Crystals of space group P4/mmm that contain lead: bulk modulus and mean nearest-neighbour distance

We calculated the bulk modulus and mean nearest-neighbour distance of 9 crystals of space group P4/mmm that contain lead with LDA, using the unnamed plane-wave code. The results are given in the table.

| crystal | bulk modulus (GPa) | mean nearest-neighbour distance (Å) |
|---|---|---|
| GeSnPb2Se4 | 60.31 | 2.95 |
| CaSn2PbO6 | 176.85 | 2.16 |
| CsPbBrCl2 | 28.15 | 3.02 |
| Sc2CoPb | 87.09 | 2.76 |
| CsPbBr2Cl | 26.78 | 3.06 |
| CaTi2PbO6 | 204.76 | 2.07 |
| Ge2SnPbSe4 | 62.64 | 2.89 |
| TiRuPb2O6 | 215.06 | 2.09 |
| SrSn2PbO6 | 175.20 | 2.18 |

CsPbBr2Cl has the largest mean nearest-neighbour distance, at 3.06 Å, and CaTi2PbO6 the smallest, at 2.07 Å. There is a tendency for the bulk modulus to decrease as the mean nearest-neighbour distance increases. The tendency does not hold for TiRuPb2O6 and CaTi2PbO6. Although the mean nearest-neighbour distance of TiRuPb2O6 is larger (2.09 Å against 2.07 Å), its bulk modulus is higher (215.06 GPa against 204.76 GPa).